Density and bulk modulus of crystals that contain indium

The density and bulk modulus in this table came from PET-MAD-S 1.6 calculations run in UPET 0.3.1, one for each of the 6 crystals that contain indium.

| crystal | structure | density (g/cm³) | bulk modulus (GPa) |
|---|---|---|---|
| GaIn5P6 | Cm | 4.6 | 66.4 |
| NaIn3 | Cu3Au type | 6.1 | 31.9 |
| AlGa2In2As5 | P1 | 5.1 | 60.6 |
| Al3In | Cu3Au type | 4.5 | 74.5 |
| ScIn5N6 | P3m1 | 6.3 | 138.0 |
| Al2GaIn3As4P2 | P1 | 4.7 | 64.0 |

Of all the crystals, ScIn5N6 had the highest density, 6.3 g/cm³, and Al3In had the lowest density, 4.5 g/cm³. Knowing the density of a crystal in this set told us little about its bulk modulus. Averaged over the 3 crystals that contain aluminium, the density came to 4.8 g/cm³, and over the rest to 5.7 g/cm³.